## Calculated formation energies of crystals that contain lanthanum

Below we give the formation energies for 8 crystals that contain lanthanum, as calculated with MACE-MPA-0 in MACE 0.3.16. We derive the mean atomic mass from each formula, independently of the calculations.

```
crystal,formation energy (eV/atom),mean atomic mass (u)
La3LuCl4O4 (I4mm),-3.2738,66.5
La8Te3SO8 (P4/mmm),-3.1606,82.7
La2CuO4 (I4/mmm),-2.7973,57.9
LaNbPb2O6 (Pmm2),-2.3238,74.2
LaH3O3 (P6_3/m),-2.1129,27.1
LaCO (C2/m),-2.0476,55.6
LaGe3 (Cu3Au type),-0.4525,89.2
La4Zn8As3PC4 (I4mm),-0.2449,69.1
```

With −0.2449 eV/atom, La4Zn8As3PC4 reaches the highest formation energy of the set. La3LuCl4O4 marks the other end with −3.2738 eV/atom. The mean atomic mass and the formation energy show no clear relation in this table.